Formation energy and volume per atom, calculated for crystals that contain lanthanum

We calculated formation energy and volume per atom for 7 crystals that contain lanthanum with SevenNet-l3i5, running SevenNet 0.13.0. The values follow. The mean atomic masses are fixed by the formulas and were not calculated. Calculations of this kind do not establish that all of these crystals can be made. Some exist only on paper.

```
crystal,structure,formation energy (eV/atom),mean atomic mass (u),volume per atom (Å³)
LaAuGe,P6_3mc,-0.89,136.2,24.2
RbLaIrO4,I4mm,-1.78,68.7,14.7
LaAuSn,P6_3mc,-0.88,151.5,26.6
La4Ti3O12,R-3,-3.35,46.9,12.6
La2TiMnS6,Fm-3m,-1.45,57.3,20.3
La2ScAlO6,C2/m,-3.40,44.6,12.3
LaCo2As2,I4/mmm,-0.78,81.3,17.4
```

As a rule, though not in every case, the crystals with a higher mean atomic mass also have a higher formation energy. LaAuGe and LaCo2As2 go against this tendency. The mean atomic mass of LaAuGe is 136.2 u and that of LaCo2As2 is 81.3 u, but the formation energy of LaAuGe, -0.89 eV/atom, is lower than that of LaCo2As2, -0.78 eV/atom. Of all entries, LaCo2As2 has the highest formation energy (-0.78 eV/atom) and La2ScAlO6 the lowest (-3.40 eV/atom).